10 crystals that contain nitrogen with their density and volume per atom, calculated with r2SCAN in VASP 6.6.1. Mean atomic mass: from the formula, not from the calculations.

```
crystal,structure,density (g/cm³),mean atomic mass (u),volume per atom (Å³)
Zr8Al4CN3,P-3m1,5.561,56,16.64
ZrHfTiAlN,Pmma,7.450,72,15.99
NaCN,Pmmn,1.742,16,15.57
YNbN2,P6_3/mmc,7.155,52,12.17
Zr3NbWMoN6,Cm,8.800,61,11.49
ZrMoN2,P3m1,8.013,54,11.15
Nb7MoN8,Pmm2,8.422,54,10.58
Nb3VCN3,Pmm2,7.642,48,10.42
TaW3Mo2N6,P3m1,13.522,84,10.32
WN,rock salt,16.048,99,10.24
```

Volume per atom is largest for Zr8Al4CN3 (16.64 Å³) and smallest for WN (10.24 Å³). Mostly, a crystal with a larger volume per atom has a lower density. An exception is Zr3NbWMoN6: its volume per atom is larger than that of Nb3VCN3 (11.49 Å³ against 10.42 Å³), yet its density is higher (8.800 g/cm³ against 7.642 g/cm³). Zr3NbWMoN6 is denser than Nb3VCN3 despite its larger volume per atom, because its atoms are heavier on average: 61 u against 48 u. For the 4 crystals that contain molybdenum, the mean volume per atom is 10.88 Å³, compared with 13.51 Å³ for the rest. Nb3VCN3 and TaW3Mo2N6 have nearly the same volume per atom (10.42 Å³, 10.32 Å³) but clearly different density (7.642 g/cm³, 13.522 g/cm³).